For this exercise I calculated the maximum atomic spin moment, band gap on the k-point mesh and volume per atom of 20 crystals that contain rubidium with PBE+U, running VASP, and collected the results in the table below. A gap below 0.1 eV counts as zero. The mean atomic mass in the table is not a result of the calculations. It follows from the formula alone.

| crystal | structure | max. spin moment of an atom (μB) | gap on the k-point mesh (eV) | volume per atom (Å³) | mean atomic mass (u) |
|---|---|---|---|---|---|
| Rb2Mn2O3 | I2_13 | 4.45 | 0.9 | 24.0 | 46.97 |
| Cs4Rb2Mn2O7 | P2_1/c | 3.12 | 0.0 | 23.8 | 61.63 |
| Rb4Mn3O6 | P-1 | 3.72 | 0.3 | 21.0 | 46.36 |
| Rb2KCrO3 | P2_1/c | 2.84 | 1.2 | 20.6 | 44.29 |
| Rb4Co2O5 | C2/c | 2.88 | 1.8 | 20.3 | 49.07 |
| Rb2VF7 | Pmmn | 0.00 | 2.5 | 18.4 | 35.49 |
| Rb4VCoO6 | Amm2 | 2.95 | 1.7 | 17.7 | 45.65 |
| RbNa2NiO3 | Pmmn | 1.90 | 1.5 | 17.1 | 34.02 |
| RbK2Mn2F7 | I4/mmm | 4.66 | 4.0 | 16.8 | 33.88 |
| RbMnF5 | Pmc2_1 | 2.96 | 2.3 | 16.6 | 33.63 |
| RbCoSiO4 | Pnma | 3.05 | 1.3 | 16.5 | 33.78 |
| Rb2ZnFeF6 | R3m | 3.78 | 2.4 | 15.9 | 40.61 |
| Rb2CrCo3F12 | C2/m | 3.23 | 0.3 | 15.7 | 34.87 |
| Rb2NaCoF6 | I4/mmm | 3.27 | 2.2 | 15.7 | 36.68 |
| RbKCo2F8 | Pmmn | 3.23 | 2.3 | 15.3 | 32.87 |
| Rb3KMn2O6 | P6_3/mcm | 3.60 | 0.7 | 15.2 | 41.78 |
| Rb2CrMo3O12 | R-3m | 2.01 | 0.9 | 15.0 | 39.04 |
| Rb2Li3FeO4 | Ibam | 4.12 | 2.8 | 14.3 | 31.16 |
| RbLi2FeO3 | Cmcm | 4.10 | 3.0 | 13.1 | 29.03 |
| RbMn2Cr2O8 | C2/m | 3.29 | 0.0 | 11.5 | 32.87 |

No crystal in the table has a volume per atom above that of Rb2Mn2O3 (24.0 Å³) or below that of RbMn2Cr2O8 (11.5 Å³). On the whole, volume per atom rises with mean atomic mass in this table, though not in every case. There are exceptions, such as Rb3KMn2O6 and RbK2Mn2F7: Rb3KMn2O6 has the higher mean atomic mass (41.78 u against 33.88 u), yet its volume per atom is smaller (15.2 Å³ against 16.8 Å³).